# The density of states near the Fermi level and Fermi velocity of crystals that contain palladium

We calculate the density of states near the Fermi level and Fermi velocity of 12 crystals that contain palladium with LDA, using Quantum ESPRESSO 7.5, and collect the values in the table below. The calculations start from crystal structures relaxed with PBE. The mean atomic mass is given by the formula and is not a calculated result.

```
crystal             mean atomic mass (u)  DOS within 0.2 eV of the Fermi level (states/eV per atom)  mean Fermi velocity (×10⁵ m/s)
Al2AgPd (Heusler)                   67.1                                                      0.212                           12.43
ZrPdSi2 (P4/mmm)                    63.5                                                      0.469                            5.32
PdO2 (fluorite)                     46.1                                                      0.614                            3.95
PdS (NiAs type)                     69.2                                                      0.506                            3.71
CoPdPt (I4mm)                      120.1                                                      1.023                            3.65
FePd (R-3m)                         81.1                                                      0.940                            3.64
Co2Pd (I4/mmm)                      74.8                                                      0.927                            3.59
PdPt2 (P-3m1)                      165.5                                                      1.915                            3.36
FePd3 (Cu3Au type)                  93.8                                                      0.990                            2.80
Fe2Pd (P-3m1)                       72.7                                                      1.241                            2.44
Ni2Pd (P-3m1)                       74.6                                                      1.800                            2.43
Ni3Pd (Pmmm)                        70.6                                                      1.766                            2.09
```

The Fermi velocity and the density of states near the Fermi level largely run against each other: a higher Fermi velocity usually comes with a lower density of states near the Fermi level. An exception is CoPdPt: its Fermi velocity of 3.65 ×10⁵ m/s is higher than that of Co2Pd (3.59 ×10⁵ m/s), while its density of states near the Fermi level of 1.023 states/eV per atom is higher than that of Co2Pd (0.927 states/eV per atom). PdPt2 has the highest density of states near the Fermi level in the table, 1.915 states/eV per atom, and Al2AgPd has the lowest, 0.212 states/eV per atom.